## Results for crystals that contain platinum: net spin moments per atom

For 6 crystals that contain platinum, I calculated the net spin moments per atom with PBE, using Quantum ESPRESSO. The values are collected below. The crystal structures had been relaxed with PBEsol before these calculations. For clarity, the mean atomic mass is derived from the formula and is not a calculated result.

```
crystal            mean atomic mass (u)  net moment per atom (μB)
Fe3Pt2Re3 (Amm2)                 139.54                     0.442
Al8Co3Pt5 (Pmmm)                  85.50                     0.152
Ni5Pt (P-3m1)                     81.42                     0.580
Fe5Pt (P-3m1)                     79.05                     2.241
CoNi4Cu2Pt (P3m1)                 76.98                     0.534
FeCo6Pt (P4/mmm)                  75.57                     1.635
```

The net spin moment per atom and the mean atomic mass broadly move in opposite directions. Crystals with a larger net spin moment per atom mostly have a lower mean atomic mass. One departure from the trend: Fe3Pt2Re3 has a larger net spin moment per atom than Al8Co3Pt5 (0.442 μB versus 0.152 μB), while its mean atomic mass is higher (139.54 u versus 85.50 u). At the upper end of the net spin moment per atom values is Fe5Pt with 2.241 μB. At the lower end is Al8Co3Pt5 with 0.152 μB.